The table below collects the calculated volume per atom, density and shear modulus of 13 crystals that contain lead, obtained with PBEsol in VASP.

```
crystal	structure	volume per atom (Å³)	density (g/cm³)	shear modulus (GPa)
ZrHfPb2O6	R3m	14.3	9.05	60.73
Ba2SnPbO6	Fm-3m	14.9	7.78	79.38
Ga2PbH2	P-3m1	15.0	7.71	25.29
ScPbS2	P4/mmm	21.6	6.07	31.70
Cd3Pb	Cu3Au type	23.7	9.52	9.76
Cd3PbSe4	Pm-3m	23.8	7.49	28.58
SnPb3S4	Cmmm	25.2	7.15	32.45
Sn2Pb3Se3S2	R3m	26.4	7.29	31.46
LaSnPb2	P4/mmm	28.2	9.88	26.33
Rb2PbCl6	Fm-3m	29.4	3.70	6.50
Cs2PbCl6	Fm-3m	31.4	4.02	5.87
CsPbCl3	cubic perovskite	35.4	4.19	10.04
CsPbI3	cubic perovskite	49.1	4.88	7.42
```

Of the crystals listed, Ba2SnPbO6 has the highest shear modulus, 79.38 GPa, and Cs2PbCl6 the lowest, 5.87 GPa. As a rule, the volume per atom tends to be smaller where the shear modulus is higher. For SnPb3S4, the shear modulus of 32.45 GPa exceeds the 25.29 GPa of Ga2PbH2, yet its volume per atom is larger, 25.2 Å³ against 15.0 Å³, contrary to the trend. On average, the shear modulus is 7.47 GPa for the 3 crystals that contain chlorine, against 33.31 GPa for the rest.